# Ionisation energy, electron affinity, surface energy and minimum direct gap for a set of films that contain indium

For 9 films that contain indium, we calculated the ionisation energy, electron affinity, surface energy and minimum direct gap with PBE+D3(BJ) in CP2K 2026.2, and the results are collected in the table below.

```
crystal,crystal structure,film,ionisation energy (eV),electron affinity (eV),surface energy (J/m²),minimum direct gap (eV)
AlInO3(100),C2/m,12.8 Å,6.78,4.41,0.68,2.432
In2Si2O7(110),C2/m,10.3 Å,7.39,5.32,1.04,2.244
In5SbAs2P2(100),Imm2,4.4 Å,5.07,3.53,0.56,1.544
In2O3(0001),R-3c,9.7 Å,6.54,5.25,1.35,1.292
AlGaInSb3(11-20),P3m1,4.4 Å,4.83,3.73,0.53,1.277
InP(110),zinc blende,10.5 Å,5.27,4.18,0.82,1.091
AlGa2In3As3P3(10-10),P31m,18.5 Å,4.64,3.92,0.56,0.727
InAs(110),zinc blende,10.8 Å,4.83,4.23,0.65,0.600
InN(11-20),wurtzite,5.4 Å,5.26,4.88,1.58,0.382
```

Across the table, ionisation energy and electron affinity broadly rise together. For In5SbAs2P2(100) and AlGa2In3As3P3(10-10), the trend does not hold: the ionisation energy is 5.07 eV for In5SbAs2P2(100) and 4.64 eV for AlGa2In3As3P3(10-10), whereas the electron affinity is 3.53 eV and 3.92 eV, respectively, so the electron affinity of In5SbAs2P2(100) is smaller.